# Computed values of maximum zone-centre phonon frequency without LO shift, volume per atom and minimum optical phonon frequency, crystals of space group Pmm2

For 7 crystals of space group Pmm2, we calculated the maximum zone-centre phonon frequency without LO shift, volume per atom and minimum optical phonon frequency with PET-OMAD-S, using UPET. The results are collected in the following table. Unlike the other columns, the mean atomic mass is simply worked out from the formula.

```
crystal     max. phonon at Γ, no LO shift (cm⁻¹)  volume per atom (Å³)  mean atomic mass (u)  min. optical phonon at Γ (cm⁻¹)
MgGaP2C2                                    1181                16.880                    30                            -63.4
TiMoSnC                                      653                17.445                    69                           -101.4
Ti3WSi2Ge2                                   406                14.961                    66                            102.3
ZrSi3Ge4                                     378                22.976                    58                            -41.0
AlGaCu6                                      296                11.983                    60                            107.8
TaNb3Sb4                                     246                20.745                   118                             51.1
GePbTeS                                      143                26.678                   110                           -164.6
```

Looking at the volume per atom column, the values range from 11.983 Å³ for AlGaCu6 up to 26.678 Å³ for GePbTeS. In most cases, the crystal with the higher minimum optical phonon frequency has the smaller volume per atom. An exception: ZrSi3Ge4 has a minimum optical phonon frequency of -41.0 cm⁻¹ and TiMoSnC one of -101.4 cm⁻¹, so the minimum optical phonon frequency of ZrSi3Ge4 is higher. Even so, the volume per atom of ZrSi3Ge4 (22.976 Å³) is larger than that of TiMoSnC (17.445 Å³). A negative number in the phonon table stands for an imaginary frequency. It tells us that the structure is not stable in this form.